The substitution energy and change in volume per atom of the 15 gallium-doped crystals that contain germanium in the following table are calculated values, obtained with PET-OMAD-S as implemented in UPET 0.3.1.

| crystal | crystal structure | defect | substitution energy (eV) | change in volume (%) |
|---|---|---|---|---|
| Co4SiGe3 | R3 | Ga-doped, cell of 32 atoms | 0.52 | 0.7 |
| WMo3Si4Ge4 | P4mm | Ga-doped, cell of 24 atoms | 0.54 | 0.7 |
| Si3Ge | R3m | Ga-doped, cell of 28 atoms | 0.27 | 0.2 |
| SiGe6Sn | P3m1 | Ga-doped, cell of 32 atoms | -0.25 | -1.7 |
| SiGe3 | R3m | Ga-doped, cell of 28 atoms | 0.07 | 0.0 |
| Ti4Co7Ge6 | Im-3m | Ga-doped, cell of 34 atoms | 0.43 | 0.0 |
| AlMoGe | P3_212 | Ga-doped, cell of 27 atoms | 0.43 | 0.2 |
| TiSiGe | Fdd2 | Ga-doped, cell of 36 atoms | 0.38 | 0.6 |
| Si3Ge4Sn | I2_12_12_1 | Ga-doped, cell of 32 atoms | -0.07 | 0.4 |
| Si5Ge7Sn2 | R3m | Ga-doped, cell of 42 atoms | -0.15 | 0.2 |
| ZnCu2GeTe4 | I-4 | Ga-doped, cell of 40 atoms | -0.74 | -0.3 |
| SiGe9 | R3m | Ga-doped, cell of 30 atoms | 0.04 | -0.1 |
| Cd3GeS4 | R3m | Ga-doped, cell of 32 atoms | -0.22 | -0.7 |
| WGe2 | I4/mmm | Ga-doped, cell of 27 atoms | -0.06 | 0.0 |
| Ti8Si7Ge | C2/m | Ga-doped, cell of 32 atoms | 0.18 | 0.2 |

In general, a higher substitution energy goes along with a larger change in volume per atom in this set. Ga-doped Ti4Co7Ge6 and Ga-doped Si3Ge4Sn go against this: Ga-doped Ti4Co7Ge6 has the higher substitution energy of the two (0.43 eV against -0.07 eV), yet its change in volume per atom is smaller (0.0 % against 0.4 %).